## Calculated maximum atomic spin moment and gap between filled and empty levels of point defects in crystals that contain magnesium

We calculated the maximum atomic spin moment and gap between filled and empty levels for 7 point defects in crystals that contain magnesium with PBEsol in the unnamed plane-wave code, and the results are listed below.

```
crystal    crystal structure                                              defect  max. spin moment of an atom (μB)  gap between filled and empty levels (eV)
MgZnO2                  R-3m  12.5% Au, −1.5% biaxial strain in the (0001) plane                               0.5                                     0.206
Mg2ZnSe2S             Cmc2_1                          As-doped, cell of 48 atoms                               0.3                                     0.340
MgMoO4                  C2/m                          Ta-doped, cell of 24 atoms                               0.3                                     0.000
Mg2Pd3O8              P6_3mc          Mg vacancy (6-fold site), cell of 25 atoms                               0.2                                     0.000
Mg6NiO8                Fm-3m                   Li interstitial, cell of 61 atoms                               0.6                                     0.098
MgSe                     R3m             far pair of P dopants, cell of 24 atoms                               0.4                                     0.000
MgCN2                   R-3m            far pair of Ge dopants, cell of 64 atoms                               0.1                                     0.120
```

Knowing the gap between filled and empty levels of a crystal here does not tell you much about its maximum atomic spin moment.